Calculations with VASP at the PBEsol level have now been completed for 8 point defects in crystals that contain chromium, and the table gives their outward shift of the neighbours, maximum shift of a host atom and defect formation energy.

\begin{tabular}{lrrrrr}
\hline
crystal & crystal structure & defect & mean outward shift of neighbours (Å) & max. shift of a host atom (Å) & defect formation energy (eV) \\
\hline
CrWB8 & C2/m & B vacancy (site 3 of 4), cell of 29 atoms & 0.04 & 0.2 & 2.4 \\
Cr2Se3 & R-3 & Cr vacancy (site 3 of 3), cell of 29 atoms & -0.07 & 0.2 & 0.5 \\
Cr6CdGe & Pm-3 & Ge-on-Cd antisite, cell of 32 atoms & -0.07 & 0.1 & -2.8 \\
VCr2O4 & spinel & O vacancy, cell of 27 atoms & -0.07 & 0.1 & 5.1 \\
CrWO4 & P-42\_1m & W vacancy, cell of 23 atoms & 0.10 & 0.3 & 4.7 \\
Cr2CoNiSb2 & R3m & Co-on-Cr antisite (next to 1 Co and 3 Ni), cell of 24 atoms & -0.05 & 0.1 & 0.3 \\
CuCrO2 & C2/m & O vacancy, cell of 31 atoms & -0.12 & 0.3 & 4.6 \\
NaCrO2 & C2/m & Na-on-Cr antisite, cell of 32 atoms & 0.18 & 0.2 & 1.6 \\
\hline
\end{tabular}

No clear connection between outward shift of the neighbours and maximum shift of a host atom appears in these results. For outward shift of the neighbours, the range runs from −0.12 Å for the O vacancy in CuCrO2 up to 0.18 Å for the Na-on-Cr antisite in NaCrO2.

Defect energies are given for neutral defects, with atoms exchanged with the pure elements.